Calculations with HSE06@PBE, performed in GPAW, provide the minimum direct gaps of the 10 crystals that contain aluminium shown below. Before these calculations, all structures had been relaxed using rev-vdW-DF2. Values of the mean atomic mass come from the chemical formula alone and are not outputs of the calculations.

| crystal | minimum direct gap (eV) | mean atomic mass (u) |
|---|---|---|
| AlBN2 (Pmmn) | 5.0 | 16 |
| AlB3N4 (Pm) | 5.0 | 14 |
| Al2B3N5 (Fmm2) | 4.5 | 16 |
| AlBN2 (C2/m) | 4.4 | 16 |
| AlB3N4 (C2/m) | 4.2 | 14 |
| AlGaBN3 (Cmcm) | 3.6 | 25 |
| GaAlN2 (Pmma) | 3.1 | 31 |
| AlSbO3 (P4mm) | 3.0 | 39 |
| YAlB2N4 (P3m1) | 2.0 | 24 |
| AlB5P3N3 (P-6m2) | 0.9 | 18 |

A larger minimum direct gap tends to go with a lower mean atomic mass, although the relation is not strict. Against this tendency, the mean atomic mass of GaAlN2 is higher than that of AlB5P3N3, 31 u as opposed to 18 u, even though GaAlN2 has the larger minimum direct gap of the two (3.1 eV as opposed to 0.9 eV). The comparison of AlBN2 (Pmmn) with AlB3N4 (C2/m) also runs against the tendency. With a minimum direct gap of 5.0 eV, compared with 4.2 eV for AlB3N4 (C2/m), AlBN2 (Pmmn) has the larger minimum direct gap of the two, but its mean atomic mass is higher: 16 u against 14 u.